Calculated change in volume per atom, density of states near the Fermi level and substitution energy: phosphorus-doped crystals

Each row holds one of 10 phosphorus-doped crystals. The columns give change in volume per atom, density of states near the Fermi level and substitution energy. The values come from calculations with r2SCAN in VASP.

```
crystal,crystal structure,defect,change in volume (%),DOS within 0.4 eV of the Fermi level (states/eV per atom),substitution energy (eV)
Ti3Sb,Pm-3n,"P-doped, cell of 32 atoms",-1.92,1.300,-0.692
Hf2SiAs3,P-4m2,"P-doped, cell of 24 atoms",-0.98,0.277,-0.316
Pd2As,P-62m,"P-doped, cell of 27 atoms",-0.64,0.502,-0.102
Si4GeSn,Cm,"P-doped, cell of 36 atoms",-0.24,0.102,0.192
Nb2SnC,P6_3/mmc,"P-doped, cell of 32 atoms",2.50,0.481,0.652
Si4GeC,P3m1,"P-doped, cell of 24 atoms",-0.43,0.136,1.162
Zr2HfCN2,P-3m1,"P-doped, cell of 24 atoms",3.48,0.290,1.474
HfTaC2,P4/mmm,"P-doped, cell of 32 atoms",2.94,0.228,1.516
RuO2,P4_2/mnm,"P-doped, cell of 24 atoms",4.43,0.593,3.670
SrNb2PbO6,P4/mmm,"P-doped, cell of 30 atoms",3.90,0.284,4.171
```

The substitution energy is highest for P-doped SrNb2PbO6 (4.171 eV). It is lowest for P-doped Ti3Sb (−0.692 eV). A higher substitution energy mostly goes with a larger change in volume per atom. This is a tendency, not a strict rule. Compare P-doped Si4GeC with P-doped Si4GeSn. The substitution energy of P-doped Si4GeC is higher: 1.162 eV against 0.192 eV. The change in volume per atom of P-doped Si4GeC is smaller: −0.43 % against −0.24 %. No charged defects are considered. The energies assume atoms are exchanged with the pure elements.